**Calculated Poisson's ratio, volume per atom and bulk modulus: crystals of space group P4/mmm**

Calculated Poisson's ratio, volume per atom and bulk modulus are given here for 10 crystals of space group P4/mmm. The method is r2SCAN+rVV10, and the program is the unnamed code.

| crystal | Poisson's ratio | volume per atom (Å³) | bulk modulus (GPa) |
|---|---|---|---|
| SnPbTe2 | 0.237 | 33.00 | 46 |
| BaMg4Si3 | 0.168 | 22.65 | 56 |
| Cd2SeS | 0.295 | 21.33 | 80 |
| CaPd5Se | 0.352 | 16.84 | 127 |
| HfAl2PbO6 | 0.241 | 10.05 | 220 |
| HfAl2SnO6 | 0.245 | 9.95 | 219 |
| SrHfAl2O6 | 0.221 | 9.89 | 220 |
| Ti2CN | 0.201 | 9.73 | 286 |
| CaHfAl2O6 | 0.223 | 9.61 | 224 |
| MgHfAl2O6 | 0.253 | 9.39 | 225 |

Crystals with a higher bulk modulus mostly have a smaller volume per atom. The rule has exceptions. Compare HfAl2PbO6 with HfAl2SnO6. The bulk modulus of HfAl2PbO6 is higher: 220 GPa against 219 GPa. The volume per atom of HfAl2PbO6 is larger: 10.05 Å³ against 9.95 Å³. The series MgHfAl2O6 225 GPa, CaHfAl2O6 224 GPa, SrHfAl2O6 220 GPa differs in one element only, taken from one group. Each step down lowers the bulk modulus. Split the table by whether the crystals contain oxygen. The 5 that do have a mean bulk modulus of 222 GPa. The others have a mean of 119 GPa. At 286 GPa, Ti2CN has the highest bulk modulus in the table. At the other end stands SnPbTe2, with 46 GPa.